**Crystals of three elements compared by density and volume per atom**

We calculated the density and volume per atom of 15 crystals of three elements with PET-MAD-S 1.6. The calculations used UPET 0.3.1. The table gives the results. The mean atomic mass follows directly from the composition. It is not computed.

| crystal | structure | density (g/cm³) | volume per atom (Å³) | mean atomic mass (u) |
|---|---|---|---|---|
| BaZnSe2 | P3m1 | 4.4 | 33.84 | 90 |
| K2NiF6 | Fm-3m | 3.2 | 14.54 | 28 |
| Cr3Ru3P2 | Pm | 8.6 | 12.62 | 65 |
| Hg2PCl | R3m | 6.8 | 28.36 | 117 |
| SiGeSn | Ima2 | 4.8 | 25.46 | 73 |
| Cs5RbBr6 | P2/m | 4.3 | 39.63 | 102 |
| Nb2VN3 | P-3m1 | 7.7 | 10.07 | 46 |
| TlPbI3 | Cmcm | 6.2 | 42.22 | 158 |
| NaBiF4 | R-3m | 5.7 | 15.00 | 51 |
| Cu3AsSe4 | Pmm2 | 5.6 | 21.65 | 73 |
| Ca3PF3 | Pm-3m | 2.4 | 21.00 | 30 |
| PbSb2O6 | P-31m | 6.8 | 14.84 | 61 |
| CsSnF3 | cubic perovskite | 4.9 | 21.13 | 62 |
| Sr2CuO3 | Immm | 5.5 | 14.46 | 48 |
| K2Hf2O5 | Pnna | 6.3 | 15.00 | 57 |

TlPbI3 has the largest volume per atom, 42.22 Å³. Nb2VN3 has the smallest volume per atom, 10.07 Å³. The volume per atom largely follows the mean atomic mass. Crystals with a higher mean atomic mass mostly show a larger volume per atom. Compare Cr3Ru3P2 with Ca3PF3. The mean atomic mass of Cr3Ru3P2 is higher, at 65 u against 30 u. But its volume per atom is smaller, at 12.62 Å³ against 21.00 Å³. On average, the volume per atom is 14.77 Å³ for the 3 crystals that contain oxygen. For the rest, it is 23.79 Å³.